## Computed formation energy and density of states near the Fermi level: crystals of two elements

Using the unnamed code with r2SCAN+D3(BJ)-ATM, we computed formation energy and density of states near the Fermi level for 14 crystals of two elements. The values follow.

| crystal | structure | formation energy (eV/atom) | DOS within 0.2 eV of the Fermi level (states/eV per atom) |
|---|---|---|---|
| Sc2O | I4_1/amd | -2.20 | 0.578 |
| HfN | rock salt | -1.93 | 0.296 |
| ThP | CsCl type | -1.34 | 0.725 |
| LuTe | WC type | -1.30 | 0.969 |
| TaS2 | P6_3/mmc | -1.28 | 0.729 |
| NbS | NiAs type | -1.17 | 0.643 |
| ThSb | CsCl type | -0.94 | 0.908 |
| ThSn | CsCl type | -0.44 | 1.602 |
| SrSi2 | P6/mmm | -0.38 | 0.540 |
| Ru2B3 | P6_3/mmc | -0.36 | 0.191 |
| Th2In | I4/mcm | -0.28 | 0.942 |
| Th2Tl | I4/mcm | -0.17 | 0.969 |
| HgSe | rock salt | -0.14 | 0.491 |
| BeAu | P2_13 | -0.13 | 0.247 |

ThSn shows the highest density of states near the Fermi level here (1.602 states/eV per atom), while Ru2B3 shows the lowest (0.191 states/eV per atom). Sorting by the formation energy gives no clear trend in the density of states near the Fermi level. Crystals that contain thorium (5 in all) average 1.029 states/eV per atom in density of states near the Fermi level, against 0.520 states/eV per atom for the remaining ones.